### Volume per atom, minimum direct gap and density: results for crystals that contain selenium

This table holds volume per atom, minimum direct gap and density for 10 crystals that contain selenium. The calculations used revTPSS as implemented in VASP 6.6.1.

| crystal | volume per atom (Å³) | minimum direct gap (eV) | density (g/cm³) |
|---|---|---|---|
| Pb3Te2Se (P-3m1) | 32.33 | 0.67 | 8.2 |
| WSe3 (P4/ncc) | 30.13 | 0.57 | 5.8 |
| MgSe (rock salt) | 20.56 | 2.87 | 4.2 |
| Sr4SeS3 (Pm-3m) | 28.47 | 2.45 | 3.8 |
| CaSe (rock salt) | 26.22 | 3.10 | 3.8 |
| Mg4Te3Se (P-43m) | 32.01 | 2.35 | 3.6 |
| Mg2SeS (R-3m) | 19.10 | 3.00 | 3.5 |
| MgSe (zinc blende) | 26.56 | 2.87 | 3.2 |
| Rb2Se (antifluorite) | 44.29 | 2.44 | 3.1 |
| Mg4Se3S (R3m) | 25.61 | 2.88 | 3.0 |

In most cases, the crystal with the larger volume per atom has the smaller minimum direct gap. Rb2Se and WSe3 break the trend. With 44.29 Å³, the volume per atom of Rb2Se is larger than the 30.13 Å³ of WSe3. The minimum direct gap of Rb2Se is larger, though: 2.44 eV against 0.57 eV.